These are my PET-OMAD-S+D3(BJ) results from UPET 0.3.1 for 14 crystals of four elements, listing the density and mean nearest-neighbour distance of each.

```
crystal            density (g/cm³)  mean nearest-neighbour distance (Å)
Mg5Te2Se2S (Imm2)              3.5                               2.5609
Al2Ga3InN6 (P3m1)              5.6                               1.9279
Mg4Si3SnN8 (P3m1)              3.8                               1.8189
ScZnGaO4 (R3m)                 5.2                               1.9543
BaAlSiH (P3m1)                 4.1                               2.1237
SiGe4SnN8 (Pm)                 5.3                               1.8175
Y2Sc3AlN6 (C2/m)               5.1                               2.1838
WMoSe2S2 (P3m1)                7.9                               2.4453
AlIn3Sb3As (R3m)               5.5                               2.6039
RbMg2AsSe (I-4m2)              3.1                               2.6428
Zn3GaBN4 (Cc)                  5.1                               1.7451
SiGeN2O (Cm)                   3.8                               1.7076
YSc2InN4 (R3m)                 6.1                               2.2698
GaIn2Sb2As (Imm2)              5.9                               2.5772
```

For these entries the mean nearest-neighbour distance and the density look unrelated, at least without a clear trend one way or the other. The mean nearest-neighbour distance of Mg5Te2Se2S (2.5609 Å) is very close to that of GaIn2Sb2As (2.5772 Å). Their density is not: I get 3.5 g/cm³ and 5.9 g/cm³. I get the largest mean nearest-neighbour distance for RbMg2AsSe, 2.6428 Å, and the smallest mean nearest-neighbour distance for SiGeN2O, 1.7076 Å.

As a caveat, this kind of calculation can't tell which of these crystals can be made, and a few exist only on paper.